The maximum atomic spin moments shown here for 19 crystals of four elements were obtained by calculation, with LDA as the method and GPAW 26.7.0 as the program. Before these calculations, the structures had been relaxed with a different method, PBE. The column for mean atomic mass is determined by the formula alone, not by the calculations.

| crystal | structure | mean atomic mass (u) | max. spin moment of an atom (μB) |
|---|---|---|---|
| CoNiCuPd | Pmm2 | 71.9 | 1.8 |
| Mn3ZnCd2Te6 | P312 | 101.7 | 4.0 |
| MnNiPdPt | Pmmm | 103.8 | 3.4 |
| K2ReCl2F4 | P4/mmm | 45.7 | 2.4 |
| MnCu2SnS4 | I-42m | 53.6 | 4.0 |
| Al2CoCuRu2 | Cmmm | 63.1 | 1.0 |
| Cr4AlCuS8 | F-43m | 39.6 | 2.7 |
| LaFeBi2O6 | R3 | 70.9 | 3.8 |
| CoNiPBr | P3m1 | 57.1 | 1.7 |
| GaInCo2Cu2 | P-6m2 | 71.6 | 0.9 |
| TaNb4CrN6 | P3m1 | 57.4 | 0.0 |
| Nb2CrWN4 | P-3m1 | 59.7 | 0.0 |
| CuAgPtIr | P3m1 | 139.7 | 0.0 |
| LaCoNiGe2 | P4/nmm | 80.4 | 0.4 |
| CsCrP2Se7 | C2 | 72.7 | 2.6 |
| Cs2MnTlF6 | Fm-3m | 63.9 | 3.6 |
| MnHg5Te4Se2 | Cm | 143.9 | 4.0 |
| TiAlCoIr | P4mm | 81.5 | 0.1 |
| Cs2TlFeF6 | Fm-3m | 64.0 | 4.1 |

With mean atomic masses of 63.1 u and 63.9 u, Al2CoCuRu2 and Cs2MnTlF6 are nearly level, whereas their maximum atomic spin moments of 1.0 μB and 3.6 μB are not. If we set the mean atomic mass against the maximum atomic spin moment, no clear pattern emerges for these crystals. If we separate out the 5 crystals that contain manganese, their mean maximum atomic spin moment is 3.8 μB, against 1.5 μB for the rest.